### Electron affinity, ionisation energy and minimum direct gap of films that contain aluminium

Each row of the table belongs to one of 9 films that contain aluminium and shows its electron affinity, ionisation energy and minimum direct gap, as Quantum ESPRESSO calculates them with PBE+D3(BJ). The crystal structures come from an earlier relaxation with PBEsol.

```
crystal,crystal structure,film,electron affinity (eV),ionisation energy (eV),minimum direct gap (eV)
Al4C3(11-20),R-3m,8.3 Å,3.8,4.77,1.20
AlInP2(11-20),R3m,8.0 Å,4.1,5.54,1.76
Al2AsP(11-20),R3m,9.9 Å,4.7,5.49,1.25
AlGaSbAs(11-20),R3m,8.3 Å,4.1,4.88,1.11
AlCuTe2(110),I-42d,8.5 Å,4.1,4.97,1.18
GaAlSb2(11-20),P3m1,8.7 Å,3.9,4.89,1.27
AlCuSe2(110),I-42d,7.9 Å,4.0,5.31,1.61
Al2O3(10-11),R-3c,7.9 Å,3.5,7.27,3.85
InAlN2(11-20),P3m1,9.9 Å,4.2,5.28,1.04
```

Of all entries, Al2O3(10-11) has the highest ionisation energy, at 7.27 eV, and Al4C3(11-20) the lowest ionisation energy, at 4.77 eV. As a rule, the ionisation energy is higher where the minimum direct gap is larger. Al4C3(11-20) runs against this tendency: its minimum direct gap is larger than that of InAlN2(11-20) (1.20 eV against 1.04 eV), yet its ionisation energy is lower (4.77 eV against 5.28 eV).